**Volume per atom, bulk modulus, formation energy and shear modulus of crystals that contain zinc**

Here we give the volume per atom, bulk modulus, formation energy and shear modulus of 11 crystals that contain zinc. The values come from PBE calculations in VASP 6.6.1.

| crystal | structure | volume per atom (Å³) | bulk modulus (GPa) | formation energy (eV/atom) | shear modulus (GPa) |
|---|---|---|---|---|---|
| Mg3Zn2CdTe6 | P3m1 | 33.098 | 36.6 | -0.65 | 14.6 |
| HgZnTe2 | P-4m2 | 33.031 | 38.1 | -0.30 | 16.5 |
| Zn4CdTe4S | Imm2 | 28.686 | 45.1 | -0.50 | 21.4 |
| MgZn3Se4 | Pmm2 | 24.441 | 53.6 | -0.84 | 23.6 |
| ZnTe | rock salt | 24.026 | 54.1 | -0.17 | 20.0 |
| Mg4ZnSe5 | I4/m | 20.587 | 62.7 | -1.06 | 40.3 |
| Zn2SeS | R3m | 21.855 | 63.2 | -0.74 | 29.7 |
| Zn5CdSeS5 | P3m1 | 21.679 | 63.3 | -0.74 | 28.0 |
| ZnCuO2 | P-4m2 | 12.109 | 127.0 | -0.88 | 28.2 |
| Zn5BeO6 | P31m | 11.306 | 139.1 | -1.63 | 50.9 |
| MgZnO2 | R-3m | 9.894 | 158.4 | -2.01 | 76.5 |

Of all crystals here, ZnTe has the highest formation energy. Its value is -0.17 eV/atom. The lowest formation energy belongs to MgZnO2, with -2.01 eV/atom. Crystals with a higher shear modulus mostly have a lower formation energy. There are exceptions. Among the departures from this tendency is ZnTe. Its shear modulus of 20.0 GPa exceeds the 14.6 GPa of Mg3Zn2CdTe6, whereas its formation energy (-0.17 eV/atom) is higher than the -0.65 eV/atom found for Mg3Zn2CdTe6. Group the crystals that contain oxygen. There are 3 of them, with a mean formation energy of -1.51 eV/atom. The others average -0.62 eV/atom. Not every crystal here may be possible to make. Calculations of this kind cannot tell, and some are known only on paper.